# Table of formation energy, density and volume per atom for crystals that contain cadmium

The following formation energy, density and volume per atom of 8 crystals that contain cadmium come from calculations I ran in UPET with PET-MAD-S 1.6.

```
crystal              formation energy (eV/atom)  density (g/cm³)  volume per atom (Å³)
Tl2CdSnTe4 (I-42m)                      −0.4184             7.04                 33.89
Cd2AsI (R-3m)                           −0.3607             6.58                 26.93
CsLaCdN2 (Cmc2_1)                       −0.4280             6.43                 21.28
ZnCd4Hg3Se8 (Cm)                        −0.5813             6.40                 28.34
Cd3Pb3Te4Se2 (P3m1)                     −0.4685             5.86                 38.40
Cd10Te8SeS (Cm)                         −0.6039             5.59                 33.50
Zn5Cd5Se8S2 (Cm)                        −0.8163             5.28                 24.93
Cd2AsBr (P3m1)                          −0.4843             5.05                 31.22
```

Of all entries, Cd2AsI shows the highest formation energy (−0.3607 eV/atom) and Zn5Cd5Se8S2 the lowest (−0.8163 eV/atom). Crystals with a higher formation energy mostly have a higher density as well.

Cd2AsBr and Cd10Te8SeS go against this: Cd2AsBr has the higher formation energy of the two (−0.4843 eV/atom against −0.6039 eV/atom), yet its density is lower (5.05 g/cm³ against 5.59 g/cm³). Taking only the 4 crystals that contain selenium, the mean formation energy is −0.6175 eV/atom, compared with −0.4229 eV/atom for all other entries.